Maximum atomic spin moment and maximum gap near the Fermi level across point defects in crystals that contain silicon

I ran 8 point defects in crystals that contain silicon through VASP at the PBEsol level. The table gives their maximum atomic spin moment and maximum gap near the Fermi level. The structures were relaxed with r2SCAN before these calculations.

| crystal | crystal structure | defect | max. spin moment of an atom (μB) | max. gap near the Fermi level (eV) |
|---|---|---|---|---|
| Y2Si2O7 | P2_1/m | Ba-doped, cell of 44 atoms | 0.32 | 4.6 |
| Si5Ge7N16 | P1 | N interstitial, cell of 29 atoms | 0.30 | 1.6 |
| LaScSi2O7 | C2 | Si vacancy, cell of 32 atoms | 0.81 | 2.7 |
| Mg2SiSnO6 | R3 | Al-doped, cell of 70 atoms | 0.04 | 3.6 |
| Si2GeO6 | C2 | Bi-doped, cell of 36 atoms | 0.28 | 3.5 |
| HfSiN2O | P2_1 | Bi-doped, cell of 30 atoms | 0.24 | 2.1 |
| SiO2 | P3_221 | B-doped, cell of 27 atoms | 0.23 | 5.6 |
| ZrSi4GeN8 | I-4 | N vacancy (next to 2 Si), cell of 27 atoms | 0.16 | 0.7 |

The largest maximum gap near the Fermi level in the table belongs to B-doped SiO2 (5.6 eV). The smallest belongs to the N vacancy in ZrSi4GeN8 (0.7 eV). Maximum atomic spin moment and maximum gap near the Fermi level don't seem related here. Neither one tells you much about the other. Group the crystals by whether they contain nitrogen. The 3 that do have a mean maximum gap near the Fermi level of 1.5 eV. The others come to 4.0 eV.